The table lists the calculated Fermi velocity and maximum atomic spin moment of 6 crystals that contain niobium, obtained with PBE in GPAW. The structures had been relaxed with PBEsol before these calculations. Unlike the other columns, the mean atomic mass follows directly from the formula.

```
crystal  structure  mean Fermi velocity (×10⁵ m/s)  mean atomic mass (u)  max. spin moment of an atom (μB)
NbZn2Fe     P4/mmm                            4.34                    70                               2.4
NbCrN2      P4/mmm                            6.13                    43                               2.3
NbCo     CsCl type                            3.66                    76                               1.4
Nb2CoCu     P4/mmm                            3.61                    77                               1.4
TiNbCo2     P4/mmm                            2.81                    65                               1.1
NbCrSiC        R3m                            2.68                    46                               0.5
```

Crystals with a larger maximum atomic spin moment tend to have a higher Fermi velocity. One exception is NbZn2Fe, whose maximum atomic spin moment (2.4 μB) is larger than that of NbCrN2 (2.3 μB) while its Fermi velocity (4.34 ×10⁵ m/s) is lower than that of NbCrN2 (6.13 ×10⁵ m/s). The maximum atomic spin moment ranges from 0.5 μB for NbCrSiC to 2.4 μB for NbZn2Fe.